# Computed volume per atom and density of crystals of space group R-3m that contain carbon

For 11 crystals of space group R-3m that contain carbon, we calculated the volume per atom and density with PBE, using the unnamed code. The results are given below. Unlike the other columns, the mean atomic mass is derived from the formula rather than calculated.

```
crystal  volume per atom (Å³)  mean atomic mass (u)  density (g/cm³)
BeC2                      6.4                 11.01              2.9
B5C2                      8.5                 11.15              2.2
Be2C3                     9.7                 10.81              1.8
SiC                      11.1                 20.05              3.0
Mo4C3                    11.4                 59.98              8.7
Rh2C                     11.9                 72.61             10.1
BeC3                     12.4                 11.26              1.5
Ta2C                     14.1                124.64             14.7
Na2C3                    15.3                 16.40              1.8
Hf5C3                    17.6                116.06             11.0
Ba2C3                    18.5                 62.14              5.6
```

Values of the volume per atom lie between 6.4 Å³, for BeC2, and 18.5 Å³, for Ba2C3. Crystals with a higher mean atomic mass tend to have a larger volume per atom as well.

Compared with Na2C3, Rh2C has a higher mean atomic mass (72.61 u against 16.40 u) but a smaller volume per atom (11.9 Å³ against 15.3 Å³), contrary to the trend. The comparison of Ta2C with Ba2C3 gives another counterexample. Of the two, Ta2C has the higher mean atomic mass, 124.64 u against 62.14 u. Its volume per atom, however, is smaller than that of Ba2C3, 14.1 Å³ against 18.5 Å³. For the 3 crystals that contain beryllium, the mean volume per atom is 9.5 Å³. The remaining crystals average 13.6 Å³.